Films that contain tellurium: ionisation energy, mean nearest-neighbour distance, minimum direct gap and electron affinity

For this exercise I calculated the ionisation energy, mean nearest-neighbour distance, minimum direct gap and electron affinity of 11 films that contain tellurium with PBE, running SIESTA 5.4.2, and collected the results in the table below.

```
crystal              crystal structure                    film  ionisation energy (eV)  mean nearest-neighbour distance (Å)  minimum direct gap (eV)  electron affinity (eV)
Mg2Sn2TeSeC2(11-20)                  –  8 Å, Se at the surface                     4.3                               2.3001                      0.2                     4.1
MgSnTeC(11-20)                       –  8 Å, Te at the surface                     4.4                               2.3193                      0.5                     4.1
InTe(100)                       I4/mcm                   4.3 Å                     4.9                               3.0551                      0.9                     4.2
NaBiTe2(11-20)                    R-3m                   9.0 Å                     4.7                               3.0169                      1.1                     3.6
Ga2Te5(100)                       I4/m                   7.9 Å                     5.1                               2.6944                      1.2                     4.0
Hg2TeSe(11-20)                    P3m1                   6.9 Å                     5.3                               2.7091                      1.4                     3.9
ZnTe(110)                  zinc blende                   6.6 Å                     5.3                               2.6710                      1.9                     3.4
AlCuTe2(110)                     I-42d                   4.3 Å                     5.3                               2.5871                      1.9                     3.4
BaTe(110)                    rock salt                   9.8 Å                     3.8                               3.3995                      2.3                     1.6
Zn4CdTe5(100)                    I-4m2                   4.4 Å                     5.3                               2.6464                      2.4                     2.9
MgTe(10-10)                   wurtzite                   7.9 Å                     5.8                               2.7664                      2.5                     3.3
```

The electron affinity ranges from 1.6 eV for BaTe(110) up to 4.2 eV for InTe(100). In most cases, the crystals whose minimum direct gap is larger are those whose electron affinity is smaller. Not every pair fits. The electron affinity of MgTe(10-10) is larger than that of BaTe(110) (3.3 eV against 1.6 eV), although the minimum direct gap of MgTe(10-10) is larger (2.5 eV against 2.3 eV).